# Calculated maximum zone-centre phonon frequency without LO shift, mean nearest-neighbour distance and shear modulus of crystals of three elements

We calculated the maximum zone-centre phonon frequency without LO shift, mean nearest-neighbour distance and shear modulus of 8 crystals of three elements using PBEsol as implemented in SIESTA 5.4.2. The table below collects the values.

\begin{tabular}{lrrr}
\hline
crystal & max. phonon at Γ, no LO shift (cm⁻¹) & mean nearest-neighbour distance (Å) & shear modulus (GPa) \\
\hline
Re3MoO12 (Im-3m) & 956.94 & 1.8718 & 131 \\
Al2PN (P-4m2) & 534.21 & 2.0678 & 58 \\
Hf2SN2 (P6\_3/mmc) & 630.61 & 2.2378 & 78 \\
NiPdGe2 (Pmn2\_1) & 275.28 & 2.4169 & 54 \\
Al3SbAs2 (P3m1) & 370.08 & 2.5008 & 35 \\
BaSrF4 (R-3m) & 310.68 & 2.5277 & 30 \\
In3As2P (I-4m2) & 301.40 & 2.6123 & 28 \\
Sn2SeS (P4/mmm) & 100.36 & 2.9496 & 32 \\
\hline
\end{tabular}

Where the mean nearest-neighbour distance was larger, the shear modulus was usually lower. One exception was Hf2SN2 compared with Al2PN. Its mean nearest-neighbour distance was larger, at 2.2378 Å versus 2.0678 Å, but its shear modulus, at 78 GPa, was higher than the 58 GPa of Al2PN. The highest shear modulus belonged to Re3MoO12 (131 GPa), the lowest to In3As2P (28 GPa).